Computed gap between filled and empty levels and defect formation energy for oxygen interstitials

This table gives calculated values, not measured ones: the gap between filled and empty levels and defect formation energy of 8 oxygen interstitials, obtained with PBEsol in CP2K 2026.2.

```
crystal,crystal structure,defect,gap between filled and empty levels (eV),defect formation energy (eV)
Ni3TeO6,R3,"O interstitial, cell of 41 atoms",0.0,2.25
LiAlO2,P4_12_12,"O interstitial, cell of 33 atoms",3.8,1.51
CsBr,rock salt,"O interstitial, cell of 33 atoms",2.5,1.09
BaTaSbO6,P312,"O interstitial, cell of 28 atoms",2.8,0.80
Ge3TeSeS,Cm,"O interstitial, cell of 25 atoms",0.0,-0.29
B6As,R-3m,"O interstitial, cell of 57 atoms",2.4,-1.27
Si2Ge5,C2/m,"O interstitial, cell of 29 atoms",0.3,-1.95
Si3Ge5,P3m1,"O interstitial, cell of 49 atoms",0.1,-1.96
```

The highest defect formation energy belongs to the O interstitial in Ni3TeO6 (2.25 eV), the lowest to the O interstitial in Si3Ge5 (-1.96 eV). In this table, the gap between filled and empty levels and the defect formation energy show no clear relation. The 3 crystals that contain oxygen have a mean defect formation energy of 1.52 eV, the others a mean of -0.88 eV.

All defects carry no charge. Their energies assume that atoms are exchanged with the pure elements.